For 20 crystals that contain tungsten, formation energy and mean nearest-neighbour distance were calculated with PET-MAD-S 1.6, using UPET. The table gives the results.

```
crystal,structure,formation energy (eV/atom),mean nearest-neighbour distance (Å)
TaW,Imma,-0.08,2.770
Nb2W3,Fmmm,-0.04,2.755
TiTaW6,Pmmm,-0.08,2.752
TaW6,C2/m,-0.04,2.748
TaVW2,Pmmm,-0.10,2.737
NbW2Si6,C2/m,-0.36,2.619
TiNbW2Si4,Pmm2,-0.19,2.608
W2Mo2Si7Ge,P4mm,-0.33,2.581
TaWMoAs3,Amm2,-0.24,2.570
Nb4WSi5,R-3m,-0.10,2.538
Ti3VWSi3,P6_322,-0.73,2.533
Ti3WSi4,Pm,-0.61,2.452
K2TlWF6,Fm-3m,-2.29,2.330
ZrHf2WC4,C2/m,-0.83,2.251
WMo2N3,P6_3/mmc,-0.45,2.169
TaWCN,R3m,-0.44,2.152
TaWMoC2,R3m,-0.20,2.134
Ta2WMoCN,Pm,-0.51,2.132
TiWC,P3m1,-0.58,2.113
WB,Cmcm,-0.40,2.090
```

The table shows a tendency: a larger mean nearest-neighbour distance goes mostly with a higher formation energy. Against the trend, K2TlWF6 has a larger mean nearest-neighbour distance than WB, 2.330 Å against 2.090 Å, and a formation energy that is lower, −2.29 eV/atom against −0.40 eV/atom.

Likewise, Ti3VWSi3 does not follow the rule when set against TaWMoC2. Its mean nearest-neighbour distance is larger (2.533 Å against 2.134 Å), but its formation energy is lower (−0.73 eV/atom against −0.20 eV/atom). Of all entries, TaW shows the largest mean nearest-neighbour distance (2.770 Å) and WB the smallest (2.090 Å).